Values of mean nearest-neighbour distance and surface energy are given for 9 films with (11-20) faces. All were calculated with SevenNet-l3i5 in SevenNet.

| crystal | crystal structure | film | mean nearest-neighbour distance (Å) | surface energy (J/m²) |
|---|---|---|---|---|
| ZrTe(11-20) | NiAs type | 5.6 Å | 2.8748 | 0.8 |
| Al3As2P(11-20) | P3m1 | 4.0 Å | 2.3827 | 0.6 |
| CoPtSi4(11-20) | R-3m | 3.9 Å | 2.3183 | 1.3 |
| HfNbC2(11-20) | P-6m2 | 6.4 Å | 2.1564 | 2.5 |
| LaLuO3(11-20) | P3m1 | 3.8 Å | 2.1454 | 0.8 |
| CrMo3C2N2(11-20) | P-6m2 | 7.1 Å | 2.0364 | 2.6 |
| AlGaAsN(11-20) | P3m1 | 5.4 Å | 2.0058 | 0.3 |
| Ga2CO(11-20) | R3m | 4.9 Å | 1.9285 | 1.2 |
| Al2O3(11-20) | R-3 | 9.7 Å | 1.8224 | 1.6 |

Across the table, the surface energy ranges from 0.3 J/m² for AlGaAsN(11-20) to 2.6 J/m² for CrMo3C2N2(11-20). No clear relation between surface energy and mean nearest-neighbour distance is seen in this table. The 3 crystals that contain carbon have a mean surface energy of 2.1 J/m², the remaining ones a mean of 0.9 J/m².